Using the unnamed code with r2SCAN, the distance to the site's neighbours and change in volume per atom of 8 iridium-doped crystals were calculated, and they are listed in the following table.

```
crystal    crystal structure                      defect  mean distance to neighbours (Å)  change in volume (%)
Si                      Cmcm  Ir-doped, cell of 60 atoms                             2.32                 -0.20
Rh                       fcc  Ir-doped, cell of 27 atoms                             2.68                  0.12
SrTiO3      cubic perovskite  Ir-doped, cell of 40 atoms                             1.98                  0.29
Cu2ZnSnS4                I-4  Ir-doped, cell of 32 atoms                             2.28                 -2.15
RuSi                   P2_13  Ir-doped, cell of 32 atoms                             2.71                  0.30
TaAlCo2              Heusler  Ir-doped, cell of 32 atoms                             2.63                  1.35
Au5Sn                    R32  Ir-doped, cell of 24 atoms                             2.92                 -0.85
Ag                       fcc  Ir-doped, cell of 27 atoms                             2.87                 -0.88
```

The change in volume per atom does not follow the distance to the site's neighbours in any clear way for these crystals.